Point defects in crystals that contain aluminium: computed maximum gap near the Fermi level and defect formation energy

For 12 point defects in crystals that contain aluminium, the maximum gap near the Fermi level and defect formation energy were computed with r2SCAN+D3(BJ) in VASP 6.6.1. The table shows them.

| crystal | crystal structure | defect | max. gap near the Fermi level (eV) | defect formation energy (eV) |
|---|---|---|---|---|
| ScAlCl6 | R3 | Cl vacancy (site 2 of 2), cell of 31 atoms | 4.27 | 4.36 |
| AlPSe4 | I222 | Al vacancy, cell of 35 atoms | 1.39 | 4.07 |
| AlGa7Se5S3 | P3m1 | Se vacancy (site 1 of 5), cell of 47 atoms | 0.86 | 3.58 |
| AlB2PN2 | Cm | N vacancy (next to 2 B), cell of 35 atoms | 0.53 | 3.54 |
| Al2PN | R3m | P vacancy, cell of 51 atoms | 0.45 | 1.67 |
| Al2Te3 | R3 | Te vacancy (site 1 of 4), cell of 29 atoms | 0.96 | 0.87 |
| Al3Ga5Se4S4 | P3m1 | Al-on-Ga antisite (site 2 of 5), cell of 48 atoms | 1.18 | -0.33 |
| AlSe | C2/m | Se interstitial, cell of 37 atoms | 2.00 | -0.42 |
| Al4Se3S | Cm | S interstitial, cell of 33 atoms | 1.64 | -1.21 |
| Al4TeSeS2 | P3m1 | S-on-Te antisite, cell of 72 atoms | 1.12 | -1.87 |
| Al2CdSnO6 | P-3m1 | Li interstitial, cell of 31 atoms | 0.64 | -2.35 |
| AlGa2Te3 | C2/m | O interstitial, cell of 37 atoms | 1.59 | -3.59 |

The Cl vacancy in ScAlCl6 has the largest maximum gap near the Fermi level in the table (4.27 eV). The smallest maximum gap near the Fermi level belongs to the P vacancy in Al2PN (0.45 eV). For this set, the defect formation energy and the maximum gap near the Fermi level appear unrelated.

All defects here are neutral. Their energies refer to atoms exchanged with the pure elements.